Worked example: longitudinal speed of sound, Young's modulus and band gap of crystals that contain phosphorus

Here we look at 6 crystals that contain phosphorus. For each one, the longitudinal speed of sound, Young's modulus and band gap were calculated with r2SCAN, using VASP.

| crystal | longitudinal speed of sound (km/s) | Young's modulus (GPa) | band gap (eV) |
|---|---|---|---|
| In3AsP2 (Imm2) | 4.64 | 83.97 | 0.68 |
| CuSnPF (P4/mmm) | 4.91 | 107.29 | 0.00 |
| AlGa2SbP2 (P3m1) | 5.67 | 114.13 | 0.24 |
| CdSiP2 (I-42d) | 5.97 | 110.16 | 1.61 |
| Be2SiGeAs3P (P1) | 6.39 | 152.59 | 0.90 |
| Al2BAsP2 (I-4m2) | 7.67 | 152.72 | 1.01 |

The largest band gap in this table is that of CdSiP2, 1.61 eV, while the smallest is that of CuSnPF, 0.00 eV. Broadly speaking, where the longitudinal speed of sound is higher, the band gap is larger as well. Compare CuSnPF with In3AsP2. Although CuSnPF has the higher longitudinal speed of sound of the two (4.91 km/s and 4.64 km/s), its band gap of 0.00 eV is smaller than the 0.68 eV of In3AsP2.